**Computed densities: crystals that contain palladium**

For this exercise we took 13 crystals that contain palladium and calculated their densities with PBEsol, using VASP. The results are in the table. The column with the mean atomic mass was taken from the formulas, not from the calculations. It is worth keeping in mind that these calculations said nothing about whether every crystal here can be made. Some are known only on paper.

| crystal | density (g/cm³) | mean atomic mass (u) |
|---|---|---|
| K2PdBrCl3 (Amm2) | 3.0 | 52.98 |
| Be5Pd (F-43m) | 4.8 | 25.25 |
| Cs2Pd3Se4 (Fddd) | 5.9 | 100.11 |
| PdS (P4_2/m) | 6.8 | 69.24 |
| La2PdO4 (I4/mmm) | 7.4 | 64.03 |
| NiPdGe4 (R-3m) | 7.6 | 75.94 |
| MgPd2Sn2 (P4/nmm) | 7.7 | 94.91 |
| Ti2PdRuGe4 (Pm) | 7.8 | 74.22 |
| Fe2CoPd (Pmma) | 9.5 | 69.26 |
| MnPd2 (Pnma) | 10.4 | 89.26 |
| ZnPdPb8 (C222) | 11.1 | 182.94 |
| In2Ag3Au2Pd3 (Pm) | 12.4 | 126.65 |
| PdWGe (P-62m) | 13.5 | 120.96 |

The density and the mean atomic mass tended to move together. Crystals whose density was higher mostly had a mean atomic mass that was higher. The trend did not hold for every pair. Fe2CoPd had the higher density (9.5 g/cm³ against 5.9 g/cm³), yet its mean atomic mass (69.26 u) was lower than that of Cs2Pd3Se4 (100.11 u). We found that Cs2Pd3Se4 had both the heavier atoms and the lower density. The extra room its atoms took up accounted for this: the volume per atom was 28.3 Å³, compared with 12.1 Å³ for Fe2CoPd. Dividing mean atomic mass by volume per atom gives density, so the volume difference decided the result. The density was highest for PdWGe at 13.5 g/cm³ and lowest for K2PdBrCl3 at 3.0 g/cm³.